Density of states near the Fermi level, surface energy and work function: films that contain beryllium

This table holds calculated density of states near the Fermi level, surface energy and work function for 15 films that contain beryllium. The method is PBEsol, and the program is GPAW 26.7.0.

| crystal | crystal structure | film | DOS within 0.2 eV of the Fermi level (states/eV per atom) | surface energy (J/m²) | work function (eV) |
|---|---|---|---|---|---|
| Ti3Be2Ga(10-10) | P-3m1 | 14.6 Å | 0.99 | 2.19 | 3.598 |
| BeCo2Si(110) | Heusler | 3.8 Å | 0.93 | 3.11 | 4.519 |
| Be2GaCo4Ge(11-20) | R-3m | 7.7 Å | 0.83 | 2.41 | 4.989 |
| Ta2Be(101) | I4/mcm | 9.4 Å | 0.80 | 3.09 | 4.147 |
| BeOs2Si(110) | Heusler | 6.1 Å | 0.77 | 2.79 | 5.086 |
| YTaBe2Si2(11-20) | P-3m1 | 5.6 Å | 0.59 | 1.90 | 4.355 |
| Be2Fe(10-10) | P6_3/mmc | 3.6 Å | 0.59 | 3.71 | 3.707 |
| BeCoNiGe(110) | F-43m | 7.7 Å | 0.45 | 1.59 | 4.972 |
| BeNi(110) | CsCl type | 9.1 Å | 0.43 | 2.59 | 5.287 |
| LiBeCuIr(110) | F-43m | 5.9 Å | 0.42 | 1.57 | 3.903 |
| ZnBeHg2(001) | P2_1 | 12.6 Å | 0.33 | 0.42 | 4.454 |
| Be3Ni(100) | I4/mmm | 7.8 Å | 0.31 | 2.54 | 4.659 |
| BeGeAs2(11-20) | R3m | 5.7 Å | 0.28 | 0.85 | 5.344 |
| BeAuSb(100) | P6_3mc | 6.5 Å | 0.26 | 0.53 | 4.499 |
| BeAu(001) | P2_13 | 11.6 Å | 0.21 | 1.32 | 4.832 |

Crystals with a higher surface energy mostly have a higher density of states near the Fermi level too. Compare Be2Fe(10-10) and Ti3Be2Ga(10-10). The surface energy of Be2Fe(10-10) is higher, 3.71 J/m² against 2.19 J/m², but its density of states near the Fermi level is lower: 0.59 states/eV per atom against 0.99 states/eV per atom. Another pair that does not fit is Be3Ni(100) and BeCoNiGe(110). With 2.54 J/m² against 1.59 J/m², Be3Ni(100) has the higher surface energy. Its density of states near the Fermi level, however, is lower: 0.31 states/eV per atom for Be3Ni(100) against 0.45 states/eV per atom for BeCoNiGe(110). Split the table: 3 crystals contain silicon. Their mean density of states near the Fermi level is 0.76 states/eV per atom, against 0.49 states/eV per atom for the rest. The density of states near the Fermi level ranges from 0.21 states/eV per atom for BeAu(001) up to 0.99 states/eV per atom for Ti3Be2Ga(10-10).